Crystals of space group Fmm2 and their density, mean nearest-neighbour distance and lattice parameter b

The table below lists density, mean nearest-neighbour distance and lattice parameter b for 9 crystals of space group Fmm2. All values were calculated with HSE06 in the unnamed code.

| crystal | density (g/cm³) | mean nearest-neighbour distance (Å) | b (Å) |
|---|---|---|---|
| Pb2Se3S | 7.20 | 2.58 | 9.010 |
| Ge2Se3S | 5.15 | 2.43 | 8.611 |
| Ta3MoSi2 | 12.35 | 2.58 | 8.596 |
| Sn2Se3S | 5.62 | 2.56 | 8.922 |
| SiGe4Sn3C8 | 6.13 | 1.99 | 6.659 |
| ZnCu2PbSe2S2 | 5.77 | 2.39 | 8.009 |
| Ti3MoSi2 | 5.50 | 2.54 | 8.409 |
| Ag2HgGeSe2S2 | 5.90 | 2.40 | 8.268 |
| Al6Ag2AsP3Te4 | 4.29 | 2.51 | 8.143 |

Crystals with a larger mean nearest-neighbour distance mostly have a larger lattice parameter b as well. It is a tendency, not a strict rule. Compare Ti3MoSi2 with Ge2Se3S. Ti3MoSi2 has the larger mean nearest-neighbour distance of the two, 2.54 Å against 2.43 Å. Its lattice parameter b is still smaller, 8.409 Å against 8.611 Å. Only one element changes along Ge2Se3S 2.43 Å, Sn2Se3S 2.56 Å, Pb2Se3S 2.58 Å, going down a group. The mean nearest-neighbour distance rises at each step.